# Calculated density, lattice parameter c, mean nearest-neighbour distance and density of states near the Fermi level of crystals of space group P3m1

Calculated values of the density, lattice parameter c, mean nearest-neighbour distance and density of states near the Fermi level are given below for 6 crystals of space group P3m1. They were obtained with revPBE, using Quantum ESPRESSO.

```
crystal   density (g/cm³)  c (Å)  mean nearest-neighbour distance (Å)  DOS within 0.2 eV of the Fermi level (states/eV per atom)
Ga2AsN                5.4  6.126                                2.129                                                       0.15
TiNbCN                6.3  5.409                                2.206                                                       0.46
NbMoCN                8.2  5.798                                2.212                                                       0.32
Hf2TiC2N             10.5  7.849                                2.247                                                       0.22
Hf2NbC2N             11.2  7.912                                2.265                                                       0.26
NbWCN                11.5  5.842                                2.217                                                       0.26
```

The density of states near the Fermi level ranges from 0.15 states/eV per atom for Ga2AsN to 0.46 states/eV per atom for TiNbCN. Crystals with a larger lattice parameter c tend to have a lower density of states near the Fermi level. The tendency does not hold for Hf2NbC2N and Ga2AsN. Here Hf2NbC2N has the larger lattice parameter c (7.912 Å, against 6.126 Å for Ga2AsN), but its density of states near the Fermi level, 0.26 states/eV per atom, is higher than the 0.15 states/eV per atom found for Ga2AsN.